### Crystals that contain zinc and their calculated effective electron mass, band gap and mean nearest-neighbour distance

Calculated values of effective electron mass, band gap and mean nearest-neighbour distance are given below for 9 crystals that contain zinc. All were obtained with r2SCAN using VASP 6.6.1.

```
crystal,electron mass (mₑ),band gap (eV),mean nearest-neighbour distance (Å)
RbZn2BH2O3 (R32),0.692,4.70,1.634
Sc4ZnCdO8 (F-43m),0.410,3.63,2.087
Ca4ZnO5 (I4/mmm),0.490,3.10,2.253
MgZnPI (Pmm2),0.345,1.84,2.477
ZnTe (zinc blende),0.112,1.79,2.648
ZnSiN2 (P3m1),0.262,1.18,1.776
Sr2ZnN2 (I4/mmm),0.358,1.10,2.116
Zn2TeSe (R3m),0.126,1.04,2.504
ZnGeO2 (Cmmm),0.332,0.74,1.961
```

Crystals with a larger band gap tend to have a larger effective electron mass as well. This tendency is not followed by ZnTe and ZnGeO2. Although ZnTe has the larger band gap (1.79 eV against 0.74 eV), its effective electron mass is smaller (0.112 mₑ against 0.332 mₑ). For the 4 crystals that contain oxygen, the band gap averages 3.04 eV, whereas the remaining crystals average 1.39 eV. Among the crystals listed, RbZn2BH2O3 has the largest band gap, at 4.70 eV, and ZnGeO2 the smallest, at 0.74 eV.